**The mean nearest-neighbour distance, band gap and density of crystals of space group P2_1/m that contain sulfur**

Using PBEsol in GPAW, we obtain the mean nearest-neighbour distance, band gap and density of 9 crystals of space group P2_1/m that contain sulfur. The table below lists the results. The column for mean atomic mass comes from the formula alone and not from the calculations.

```
crystal    mean nearest-neighbour distance (Å)  band gap (eV)  density (g/cm³)  mean atomic mass (u)
NaHS                                     1.772           3.13             1.88                  18.7
ZrHfS4                                   2.547           0.82             5.66                  66.3
AlBiS3                                   2.483           1.35             4.79                  66.4
AgAsSeS                                  2.611           0.00             6.30                  73.5
GaBiS3                                   2.404           1.19             4.85                  75.0
AgSbSeS                                  2.728           0.00             6.58                  85.2
Sn2SeS                                   2.672           0.49             5.88                  87.1
AgBi2S3Br                                2.716           0.58             7.15                 100.3
CsLuSeS                                  2.899           1.62             6.12                 104.7
```

Averaged over the 3 crystals that contain silver, the band gap is 0.19 eV, compared with 1.43 eV for the rest. Where the band gap is larger, the density is mostly lower. AgBi2S3Br and AgAsSeS go against this tendency: AgBi2S3Br has the larger band gap (0.58 eV against 0.00 eV), yet its density is higher (7.15 g/cm³ against 6.30 g/cm³).